In this table you will find 8 crystals of space group Pa-3. I computed their Young's modulus and minimum optical phonon frequency with MACE-MPA-0, running MACE 0.3.16.

| crystal | Young's modulus (GPa) | min. optical phonon at Γ (cm⁻¹) |
|---|---|---|
| PdTe2 | 60.1 | 42 |
| PtAs2 | 183.3 | 99 |
| MoP2 | 35.9 | −155 |
| HfS2O6 | 51.0 | 55 |
| CoSb2 | 100.3 | 67 |
| SnP2 | 89.0 | 59 |
| ZrS2O6 | 47.0 | 58 |
| PtSb2 | 120.9 | 64 |

Of the crystals in the table, PtAs2 has the highest minimum optical phonon frequency (99 cm⁻¹) and MoP2 the lowest (−155 cm⁻¹). If I compare two crystals from the table, the one with the higher Young's modulus more often than not has the higher minimum optical phonon frequency. Compare PdTe2 and ZrS2O6. The Young's modulus is 60.1 GPa for PdTe2 and 47.0 GPa for ZrS2O6, the minimum optical phonon frequency 42 cm⁻¹ and 58 cm⁻¹. Here the crystal with the higher Young's modulus has the lower minimum optical phonon frequency, contrary to the trend.

If you see a negative value among these phonon frequencies, read it as imaginary. Such a mode shows that the crystal is not stable in this form.